**Films that contain silicon: mean nearest-neighbour distance and density of states near the Fermi level**

For 17 films that contain silicon, mean nearest-neighbour distance and density of states near the Fermi level were calculated with PBE in VASP, and the table gives the results.

| crystal | crystal structure | film | mean nearest-neighbour distance (Å) | DOS within 0.2 eV of the Fermi level (states/eV per atom) |
|---|---|---|---|---|
| CoNi4Si5(001) | – | 11 Å, Co at the surface | 2.3119 | 0.388 |
| Ni2IrRuSi4(010) | – | 12 Å, Ru at the surface | 2.3190 | 0.379 |
| TiCo2MoSi2(100) | Pmn2_1 | 5.4 Å | 2.3252 | 1.163 |
| NiIrSi2(010) | Pmn2_1 | 10.5 Å | 2.3438 | 0.594 |
| TiNiSi4(11-20) | R-3m | 5.5 Å | 2.3486 | 0.595 |
| TiNiSi(010) | Pnma | 7.3 Å | 2.3656 | 1.063 |
| CeNi2SiGe(100) | I4mm | 4.1 Å | 2.3708 | 1.710 |
| CoRuSi2(110) | P4/mmm | 4.1 Å | 2.3885 | 0.756 |
| PdPtSi2(100) | Pmn2_1 | 5.4 Å | 2.4014 | 0.413 |
| PdPtSi(110) | half-Heusler | 4.1 Å | 2.4231 | 0.427 |
| TiSi(110) | rock salt | 9.0 Å | 2.5118 | 0.698 |
| TiTaSi4(110) | F222 | 4.2 Å | 2.5138 | 0.699 |
| ZrPtSi2(010) | Pmn2_1 | 11.6 Å | 2.5216 | 0.415 |
| WMoSi3Ge(110) | P4mm | 4.6 Å | 2.5459 | 0.806 |
| WSi2(001) | I4/mmm | 11.7 Å | 2.5744 | 0.516 |
| PtW2Si2Ge(010) | – | 8 Å, Pt at the surface | 2.6339 | 0.685 |
| TiTaSi2(010) | – | 8 Å, Ta at the surface | 2.6340 | 0.664 |

In these data, density of states near the Fermi level does not follow mean nearest-neighbour distance in any clear way. Of all entries, TiTaSi2(010) has the largest mean nearest-neighbour distance (2.6340 Å) and CoNi4Si5(001) the smallest (2.3119 Å).